# Density and mean nearest-neighbour distance of crystals of three elements

For 7 crystals of three elements we have calculated the density and mean nearest-neighbour distance with MACE-MPA-0+D3(BJ), using MACE, and the results are collected in the following table. The mean atomic mass listed in the table follows from the formula of each crystal and does not depend on the calculations.

| crystal | structure | mean atomic mass (u) | density (g/cm³) | mean nearest-neighbour distance (Å) |
|---|---|---|---|---|
| BiSb5Te9 | Cm | 131 | 6.81 | 3.039 |
| LuGaO3 | P3m1 | 59 | 7.99 | 1.985 |
| InCu7O4 | P2/m | 52 | 6.38 | 1.881 |
| AlIn2N3 | P3m1 | 50 | 5.94 | 2.020 |
| InAlN2 | Pmc2_1 | 42 | 5.53 | 1.955 |
| Ca2Nb2O7 | Fd-3m | 34 | 4.29 | 2.074 |
| AlB5N6 | R32 | 14 | 2.45 | 1.482 |

In most cases, a crystal with a higher mean atomic mass also has a higher density, though this should be read as a tendency rather than a strict rule. Looking closely, BiSb5Te9 and LuGaO3 do not fit the pattern. The mean atomic mass is 131 u for BiSb5Te9 and 59 u for LuGaO3, while the density is 6.81 g/cm³ for BiSb5Te9 and 7.99 g/cm³ for LuGaO3, so the density of BiSb5Te9 is lower. Although the atoms of BiSb5Te9 are heavier, it is the less dense of the two, because they take up more room: 32.0 Å³ per atom against 12.2 Å³ for LuGaO3. Since density is the mean atomic mass divided by the volume per atom, this larger volume accounts for the result. For the 3 crystals that contain aluminium, the mean density is 4.64 g/cm³, and for all the others it is 6.37 g/cm³. Of the crystals in the table, LuGaO3 has the highest density, 7.99 g/cm³, and AlB5N6 the lowest, 2.45 g/cm³.